**Table of crystals of space group F-43m with mean nearest-neighbour distance, density and formation energy**

For 8 crystals of space group F-43m I ran PBEsol calculations in GPAW 26.7.0. The table gives the resulting mean nearest-neighbour distance, density and formation energy.

```
crystal     mean nearest-neighbour distance (Å)  density (g/cm³)  formation energy (eV/atom)
ZnCd2Ge                                  2.9212             7.85                       0.204
BaSrScTaO6                               2.1761             6.73                      -3.258
LiAlCuAu                                 2.6183             8.85                      -0.320
GeSnO4                                   1.7682             2.84                      -1.359
BaSrTiNbO6                               2.1587             6.01                      -3.099
LuAlNiRe                                 2.7148            12.04                      -0.033
LiIn2Cd                                  3.0451             6.67                      -0.107
BaMgHfTiO6                               2.1369             6.25                      -2.924
```

LuAlNiRe has the highest density in the table, 12.04 g/cm³. GeSnO4 has the lowest, 2.84 g/cm³. Where the density is higher, the mean nearest-neighbour distance is mostly larger as well. Compare LiAlCuAu and LiIn2Cd. The density of LiAlCuAu is higher (8.85 g/cm³ against 6.67 g/cm³), but its mean nearest-neighbour distance, 2.6183 Å, is smaller than that of LiIn2Cd, 3.0451 Å. Mean density: 5.46 g/cm³ for the 4 crystals that contain oxygen, 8.85 g/cm³ for the rest.

I cannot tell from these calculations whether every crystal here can be made. Some of them exist only on paper.